# Crystals that contain gallium: calculated longitudinal speed of sound and heat capacity at 300 K

For 20 crystals that contain gallium we calculated the longitudinal speed of sound and heat capacity at 300 K with PBEsol, using VASP 6.6.1. The results are collected in the table below. These results do not establish that each crystal can be made. Some of them exist only as calculated structures.

```
crystal	longitudinal speed of sound (km/s)	isobaric heat capacity at 300 K (J/(K·mol of atoms))
AlGaIn2Sb4 (P-42m)	3.823	23.8
GaAgSe2 (I-42d)	3.864	23.9
AlGa3Sb4 (P-43m)	4.235	23.6
AlGa2Sb3 (I-4m2)	4.267	23.5
Ga3Sb2P (Imm2)	4.557	23.3
SrGaGeH (P3m1)	4.595	19.7
ScGa3 (Cu3Au type)	4.740	24.7
GaAlAs2 (I-42d)	5.296	22.7
Ga2AsP (P-4m2)	5.439	22.7
Ga2AsN (P-4m2)	5.454	21.7
GaAl3As4 (Pm)	5.500	22.4
Ga3NiRu2 (P-3m1)	5.723	24.0
YGaN2 (P3m1)	5.798	19.6
AlGa3P4 (P-4m2)	6.441	21.6
GaMo3 (Pm-3n)	6.475	23.6
Al2GaCu3O6 (C2/m)	7.073	18.5
Ga3AlN4 (Cm)	7.894	17.2
Ga3BN4 (P-43m)	8.337	16.1
ScAlGa2N4 (Cmmm)	8.620	19.4
GaB3N4 (P-43m)	11.747	11.7
```

The highest longitudinal speed of sound in the table belongs to GaB3N4, and the lowest longitudinal speed of sound belongs to AlGaIn2Sb4. In most rows, a higher longitudinal speed of sound is paired with a lower heat capacity at 300 K. Treat this as a tendency, not a rule. GaMo3 and SrGaGeH go against this tendency. The longitudinal speed of sound of GaMo3 (6.475 km/s) is higher than that of SrGaGeH (4.595 km/s), yet its heat capacity at 300 K (23.6 J/(K·mol of atoms)) is higher than the heat capacity at 300 K of SrGaGeH (19.7 J/(K·mol of atoms)). Ga3NiRu2 and Ga3Sb2P form a further exception. Ga3NiRu2 has 5.723 km/s for its longitudinal speed of sound and Ga3Sb2P has 4.557 km/s, so the longitudinal speed of sound of Ga3NiRu2 is higher. Even so, Ga3NiRu2 has a heat capacity at 300 K of 24.0 J/(K·mol of atoms), which is higher than the 23.3 J/(K·mol of atoms) of Ga3Sb2P. The 6 crystals that contain nitrogen have a mean longitudinal speed of sound of 7.975 km/s. The others average 5.145 km/s.